Listed are 10 crystals with the rock-salt structure with their densities, as calculated with optB88-vdW in SIESTA 5.4.2. Unlike the other quantities, the mean atomic mass is taken from the formula rather than calculated.

```
crystal	mean atomic mass (u)	density (g/cm³)
PbO	111.60	10.1
LaS	85.48	5.5
BaS	84.70	4.2
InP	72.90	5.5
YS	60.48	4.7
ScS	38.51	3.6
ScP	37.97	3.4
NaF	20.99	2.7
MgO	20.15	3.5
BN	12.41	3.8
```

In most cases the mean atomic mass is higher where the density is higher. The tendency does not hold for BN and ScP: the density of BN is higher (3.8 g/cm³ against 3.4 g/cm³), while its mean atomic mass is lower (12.41 u against 37.97 u). That ScP is less dense than BN while having heavier atoms follows from its volume per atom, 18.7 Å³ against 5.5 Å³. Along ScS 3.6 g/cm³, YS 4.7 g/cm³, LaS 5.5 g/cm³, with one element descending its group, the density grows at every step.